**Maximum gap near the Fermi level and distance to the site's neighbours computed for point defects in crystals that contain germanium**

What follows are calculated maximum gap near the Fermi level and distance to the site's neighbours for 10 point defects in crystals that contain germanium. I did the calculations in the unnamed plane-wave code at the PBEsol level.

| crystal | crystal structure | defect | max. gap near the Fermi level (eV) | mean distance to neighbours (Å) |
|---|---|---|---|---|
| SiGe3 | P-4m2 | P-doped, cell of 32 atoms | 0.3 | 2.420 |
| SiGe | zinc blende | 6.25% In | 0.3 | 2.561 |
| GeSe | – | 12.5% Tl, sheet | 0.5 | 3.053 |
| SiGe3Sn2N8 | Cm | In-doped, cell of 28 atoms | 0.6 | 2.171 |
| SiGe5N8 | I-4 | C-doped, cell of 28 atoms | 1.0 | 1.889 |
| ZnGeO3 | R-3 | Sb-doped, cell of 40 atoms | 1.9 | 2.058 |
| Sr2TiGeO6 | Fm-3m | Cl-doped, cell of 40 atoms | 2.5 | 2.262 |
| Al2Ga2GeO8 | C2/m | F-doped, cell of 26 atoms | 2.5 | 2.128 |
| Mg2GeO4 | spinel | In-doped, cell of 56 atoms | 3.1 | 2.037 |
| BaGeB2O6 | R-3 | S-doped, cell of 40 atoms | 3.4 | 1.823 |

If I take only the 5 crystals that contain oxygen, the maximum gap near the Fermi level averages 2.7 eV. The others average 0.5 eV. There is a loose tendency for crystals with a larger maximum gap near the Fermi level to have a smaller distance to the site's neighbours. Compare Cl-doped Sr2TiGeO6 with C-doped SiGe5N8. The maximum gap near the Fermi level of Cl-doped Sr2TiGeO6 is 2.5 eV, that of C-doped SiGe5N8 1.0 eV, but the distance to the site's neighbours of Cl-doped Sr2TiGeO6, 2.262 Å, is larger than that of C-doped SiGe5N8, 1.889 Å.